### Crystals that contain indium: maximum zone-centre phonon frequency without LO shift and shear modulus

The table lists maximum zone-centre phonon frequency without LO shift and shear modulus for 13 crystals that contain indium, calculated at the PET-OMat-S level with UPET 0.3.1. The mean atomic mass requires no calculation beyond the formula.

```
crystal,"max. phonon at Γ, no LO shift (cm⁻¹)",mean atomic mass (u),shear modulus (GPa)
In2CuAuSn6 (C2),152.2,120.2,13.3
InTlAsP (Pmm2),273.9,106.3,24.0
Ga2InSb3 (P3m1),200.7,103.3,22.2
K2InTl (F-43m),119.8,99.3,3.2
InNiSn (half-Heusler),164.2,97.4,34.6
In2BSb2As (P3m1),558.1,93.1,21.7
Ga3InBAs5 (R3m),601.8,70.9,35.0
In8AsN7 (R3),515.6,68.2,45.9
AlGa2In3P6 (P3m1),425.9,58.1,37.4
YGaIn2N4 (Cm),603.8,55.5,49.0
YScIn2N4 (P4mm),594.1,52.4,100.7
Y3Sc2InN6 (P2/m),603.8,46.3,108.0
Li4InH4 (I4/m),1087.6,16.3,23.7
```

Extremes of shear modulus: Y3Sc2InN6 at 108.0 GPa and K2InTl at 3.2 GPa. Crystals with a higher mean atomic mass mostly have a lower shear modulus. Compared with Li4InH4, In8AsN7 has a higher mean atomic mass, 68.2 u against 16.3 u, but a higher shear modulus, 45.9 GPa against 23.7 GPa.